In the table that follows, each of 13 point defects in crystals that contain carbon is listed with its defect formation energy and density of states near the Fermi level, as calculated in VASP 6.6.1 with PBE.

```
crystal,crystal structure,defect,defect formation energy (eV),DOS within 0.4 eV of the Fermi level (states/eV per atom)
TaNbCN,P3m1,"N-on-C antisite, cell of 36 atoms",-1.877,0.48
Ta2Nb2C3,R3m,"Ta vacancy (3-fold site), cell of 27 atoms",4.301,0.47
Hf2W2C3,R-3m,"C-on-Hf antisite, cell of 28 atoms",1.906,0.37
TaNbC2,R-3m,"N interstitial, cell of 33 atoms",3.861,0.31
HfTa3C4,R-3m,"H interstitial, +3% biaxial strain in the (111) plane, cell of 33 atoms",1.401,0.31
Hf2TiCN2,I4/mmm,"C vacancy, cell of 29 atoms",1.410,0.31
Y2C2IBr,–,"Br-on-I antisite, sheet, cell of 24 atoms",-0.665,0.27
Zr2CN,P4/mmm,"N interstitial, cell of 33 atoms",2.852,0.25
Zr4HfC2N3,R3m,"Zr vacancy (site 1 of 4), cell of 29 atoms",5.175,0.22
Si5Ge2C3,P3m1,"Si-on-C antisite (site 1 of 3), cell of 30 atoms",0.697,0.22
Si13C3,Pm,"Si interstitial, cell of 33 atoms",2.877,0.21
ZrHfCN,R3m,"O interstitial, cell of 29 atoms",-0.317,0.21
SiGe2C,P3m1,"Si-on-Ge antisite (next to 3 C and 1 Si), cell of 36 atoms",-0.370,0.16
```

Of all the crystals in the table, the N-on-C antisite in TaNbCN has the highest density of states near the Fermi level, 0.48 states/eV per atom, and the Si-on-Ge antisite in SiGe2C the lowest, 0.16 states/eV per atom. Sorting the crystals by density of states near the Fermi level leaves the defect formation energy scattered, so within this table the two are not clearly related.

Each defect is neutral, and its energy is calculated for atoms exchanged with the pure elements.